The table below lists the quasiparticle mass enhancement and maximum instantaneous d-shell moment of 10 crystals that contain selenium, as calculated with PBEsol+DMFT in w2dynamics 1.1.5 on the bands of Quantum ESPRESSO 7.5. The calculations were performed on structures previously relaxed with PBEsol. The calculations assume a paramagnet at 600 K. It should be kept in mind that the mean atomic mass depends only on the formula and is not a computed result.

| crystal | mean atomic mass (u) | mass enhancement | max. instantaneous moment of a d shell (μB) |
|---|---|---|---|
| PdPt3Se8 (R-3) | 110.3 | 1.01 | 0.9 |
| PdSe2 (Pa-3) | 88.1 | 1.09 | 0.9 |
| Fe2Se3 (R-3c) | 69.7 | 1.45 | 1.7 |
| NiSe (NiAs type) | 68.8 | 1.47 | 1.0 |
| Fe4Se3S3 (R32) | 55.6 | 1.48 | 1.7 |
| VSe2 (rutile) | 69.6 | 1.55 | 1.9 |
| NiSe (rock salt) | 68.8 | 1.57 | 1.0 |
| NiAg2GeSe4 (Pmn2_1) | 82.9 | 1.60 | 1.0 |
| TaVSe5 (P-1) | 89.5 | 1.64 | 2.0 |
| FeSe (NiAs type) | 67.4 | 3.24 | 2.2 |

As a rule, though not without exceptions, the quasiparticle mass enhancement is larger for those crystals whose maximum instantaneous d-shell moment is larger. The trend does not hold for Fe2Se3 and NiSe (rock salt): although Fe2Se3 has the larger maximum instantaneous d-shell moment of the two (1.7 μB against 1.0 μB), its quasiparticle mass enhancement of 1.45 is smaller than the 1.57 of NiSe (rock salt). A second departure from the trend is seen for Fe4Se3S3 and NiAg2GeSe4. Here the larger maximum instantaneous d-shell moment is held by Fe4Se3S3, at 1.7 μB as opposed to 1.0 μB, whereas its quasiparticle mass enhancement of 1.48 is smaller than the value of 1.60 calculated for NiAg2GeSe4.